The following table gives calculated values for the elastic constant C11, shear modulus, bulk modulus and lattice parameter a of 6 crystals with the rock-salt structure. All values come from revPBE calculations performed in VASP.

| crystal | C11 (GPa) | shear modulus (GPa) | bulk modulus (GPa) | a (Å) |
|---|---|---|---|---|
| VC | 621.4 | 207.85 | 297 | 4.1786 |
| TiN | 559.5 | 182.25 | 269 | 4.2722 |
| ZrN | 510.8 | 147.37 | 241 | 4.6132 |
| TiC | 494.4 | 173.34 | 243 | 4.3553 |
| ZrC | 444.3 | 157.99 | 216 | 4.7273 |
| ScN | 366.2 | 149.62 | 191 | 4.5429 |

As a rule, those crystals whose shear modulus is higher have a lattice parameter a that is smaller. An exception is ZrC compared with ZrN. Its shear modulus is higher: 157.99 GPa versus 147.37 GPa. Its lattice parameter a is larger: 4.7273 Å versus 4.6132 Å.